# Crystals that contain palladium: density, mean nearest-neighbour distance and degree of spin polarisation near the Fermi level

The table lists the density, mean nearest-neighbour distance and degree of spin polarisation near the Fermi level of 13 crystals that contain palladium. All values were calculated with r2SCAN in GPAW.

| crystal | density (g/cm³) | mean nearest-neighbour distance (Å) | degree of spin polarisation (%) |
|---|---|---|---|
| PdMoSi (half-Heusler) | 7.42 | 2.5589 | 93.5 |
| CeGa2Pd2 (P4/nmm) | 8.64 | 2.6493 | 54.5 |
| FeCo2Pd (C2/m) | 9.23 | 2.5235 | 61.6 |
| FeCo2Pd (I4/mmm) | 9.40 | 2.5938 | 64.2 |
| Co5Pd (P-3m1) | 9.46 | 2.4857 | 64.9 |
| MnGaPd2 (Heusler) | 9.54 | 2.6722 | 17.5 |
| MnPd2Sb (Heusler) | 9.62 | 2.7953 | 8.2 |
| MnPd2Sn (Heusler) | 9.78 | 2.7722 | 9.0 |
| CoPd (CsCl type) | 9.98 | 2.6147 | 75.7 |
| Co2Pd (CdI2 type) | 10.00 | 2.4872 | 64.7 |
| Mn2Pd5Pt (P4/mmm) | 11.58 | 2.7675 | 23.5 |
| FeCoPdPt (Pmmm) | 12.64 | 2.6467 | 47.6 |
| CoPdPtW (Pmmm) | 15.87 | 2.6956 | 17.6 |

Crystals with a higher degree of spin polarisation near the Fermi level tend to have a smaller mean nearest-neighbour distance. The trend is not strict. Compare CoPd with FeCo2Pd (C2/m). The degree of spin polarisation near the Fermi level is 75.7 % for CoPd and 61.6 % for FeCo2Pd (C2/m). The mean nearest-neighbour distance, however, is 2.6147 Å for CoPd and 2.5235 Å for FeCo2Pd (C2/m), so that of CoPd is larger.

The tendency also fails for PdMoSi compared with Co5Pd. The degree of spin polarisation near the Fermi level is 93.5 % for PdMoSi and 64.9 % for Co5Pd, so PdMoSi has the higher degree of spin polarisation near the Fermi level. The mean nearest-neighbour distance is 2.5589 Å for PdMoSi and 2.4857 Å for Co5Pd, so that of PdMoSi is larger. Of the crystals listed, 4 contain manganese. These have a mean degree of spin polarisation near the Fermi level of 14.6 %, compared with 60.5 % for the remainder. Of all crystals listed, PdMoSi has the highest degree of spin polarisation near the Fermi level (93.5 %). MnPd2Sb has the lowest degree of spin polarisation near the Fermi level (8.2 %).